### Calculated densities of states near the Fermi level of crystals that contain bismuth

The following table holds calculated values of the densities of states near the Fermi level for 10 crystals that contain bismuth. The calculations were done with AM05 in VASP. Before these calculations, the structures were relaxed with PBE. The mean atomic mass in the table was not calculated but follows from the formula of each crystal.

| crystal | structure | DOS within 0.2 eV of the Fermi level (states/eV per atom) | mean atomic mass (u) |
|---|---|---|---|
| Sr2NbBiO6 | P4/mmm | 0.1 | 57.3 |
| MgSnBi2 | R3m | 0.2 | 140.2 |
| GePbBiP | R3m | 0.4 | 129.9 |
| SnPbBiP | R3m | 0.4 | 141.5 |
| Bi3Sb4Cl3 | C2/m | 0.4 | 122.0 |
| Bi3Sb4Br3 | C2/m | 0.5 | 135.4 |
| Y4AlPd4Bi | P4/m | 0.6 | 101.7 |
| Bi3Sb4I3 | C2/m | 0.6 | 149.5 |
| NiBiSO2 | P4mm | 0.7 | 66.3 |
| Fe2CuAuBi2 | P-4m2 | 1.0 | 131.7 |

The density of states near the Fermi level is highest for Fe2CuAuBi2 (1.0 states/eV per atom) and lowest for Sr2NbBiO6 (0.1 states/eV per atom). When the crystals are compared by density of states near the Fermi level and by mean atomic mass, no clear connection between the two is found. When one element is exchanged for heavier members of the same group, as in Bi3Sb4Cl3 0.4 states/eV per atom, Bi3Sb4Br3 0.5 states/eV per atom, Bi3Sb4I3 0.6 states/eV per atom, the density of states near the Fermi level rises at each step.